Results for crystals that contain oxygen: minimum direct gaps

We calculated the minimum direct gaps of 16 crystals that contain oxygen with PBE+D3, running VASP, and the values are set out in the table below. All structures used here had first been relaxed with PBEsol. The mean atomic mass listed in the table followed from the formula alone, not from the calculations.

| crystal | structure | mean atomic mass (u) | minimum direct gap (eV) |
|---|---|---|---|
| Sr2Ca2Bi2O | Imm2 | 98.48 | 0.9 |
| AlCuO2 | R-3m | 30.63 | 1.0 |
| Sr2Ca2As2O | Imm2 | 60.18 | 1.1 |
| Ba2PbO4 | I4/mmm | 77.98 | 1.8 |
| Ge3SnO8 | Cmmm | 38.72 | 1.2 |
| Al3InO6 | R32 | 29.18 | 3.8 |
| MgZn3O4 | P3m1 | 35.56 | 1.2 |
| GaPO4 | C222_1 | 27.45 | 4.6 |
| SiO2 | Cc | 20.03 | 5.6 |
| KCaCO3F | P-6m2 | 22.60 | 4.5 |
| LaAlO3 | Imma | 42.78 | 3.9 |
| CaSb2O6 | P-31m | 42.18 | 3.2 |
| NaAlO2 | R-3m | 20.49 | 5.0 |
| SiO2 | P4_12_12 | 20.03 | 5.6 |
| Si2GeO6 | C2 | 24.98 | 4.9 |
| Zn3CdO4 | Pm | 46.57 | 0.4 |

Where the minimum direct gap was larger, the mean atomic mass was mostly lower. One exception was Ba2PbO4: its minimum direct gap was larger than that of AlCuO2 (1.8 eV against 1.0 eV), yet its mean atomic mass, 77.98 u, was higher than the 30.63 u of AlCuO2. The tendency was likewise broken by LaAlO3 when set beside MgZn3O4. Its minimum direct gap was larger, 3.9 eV as opposed to 1.2 eV for MgZn3O4, while its mean atomic mass was higher, 42.78 u as opposed to 35.56 u. Averaged over the 3 crystals that contain silicon, the minimum direct gap came to 5.4 eV, against 2.5 eV for the remaining crystals.